### Comparing estimated Vickers hardness, static permittivity and Debye temperature among crystals that contain aluminium

For 12 crystals that contain aluminium, the estimated Vickers hardness, static permittivity and Debye temperature were computed with PBEsol. The program used was VASP 6.6.1. The table summarises the results.

| crystal | estimated Vickers hardness (GPa) | static relative permittivity | elastic Debye temperature (K) |
|---|---|---|---|
| AlGaInP3 (Imm2) | 6.37 | 12.45 | 392.11 |
| Al5As4P (R3m) | 6.13 | 11.33 | 403.24 |
| AlGa2AsP2 (I-4m2) | 7.13 | 12.72 | 412.09 |
| Al2InP3 (P3m1) | 6.09 | 11.48 | 414.53 |
| Al2GaAsP2 (Cm) | 6.86 | 11.71 | 437.11 |
| AlGa4P5 (R3m) | 7.80 | 12.24 | 447.88 |
| AlGa3P4 (P-43m) | 7.70 | 12.12 | 450.55 |
| Al3GaP4 (P-43m) | 7.16 | 11.09 | 499.51 |
| Al2BAsP2 (Imm2) | 8.88 | 11.43 | 549.17 |
| Ga3AlN4 (P-43m) | 16.44 | 9.88 | 662.71 |
| Al3InN4 (Cm) | 14.27 | 9.59 | 671.28 |
| GaAlN2 (R3m) | 16.91 | 9.32 | 724.76 |

There is a general tendency for the static permittivity to be lower where the Debye temperature is higher. The tendency does not hold for every pair. Compare AlGa4P5 and Al5As4P: AlGa4P5 has the higher Debye temperature (447.88 K against 403.24 K), while its static permittivity is higher (12.24 against 11.33).